## Calculated band gaps of crystals of 5 elements

This table summarises the band gaps of 9 crystals of 5 elements. The values are not measured but were calculated with PBE in CP2K. The crystal structures had been relaxed beforehand with PBEsol. Unlike the other quantities, the mean atomic mass is not calculated but derived from the chemical formula.

\begin{tabular}{lrrr}
\hline
crystal & structure & band gap (eV) & mean atomic mass (u) \\
\hline
Ba4ZrHf2TiO12 & I4/mmm & 2.39 & 61.9 \\
BaSrFeCuO6 & F-43m & 0.00 & 44.0 \\
ScAlGaInN4 & Imma & 1.95 & 39.1 \\
BaSr2TiCrO8 & R3m & 1.41 & 41.6 \\
BaSrZrSnO6 & F-43m & 4.41 & 53.1 \\
Cu4BiAsP2S4 & Pm & 0.00 & 60.7 \\
ScZr3HfAlN2 & P3m1 & 0.00 & 69.0 \\
NaTiSnBiO6 & R3 & 2.28 & 49.5 \\
BaSrTiNbO6 & P4/mmm & 0.00 & 46.2 \\
\hline
\end{tabular}

A mean band gap of 2.27 eV is found for the 3 crystals that contain zirconium, as against 0.94 eV for the rest of the table. Comparing the mean atomic mass with the band gap across the table reveals no consistent pattern.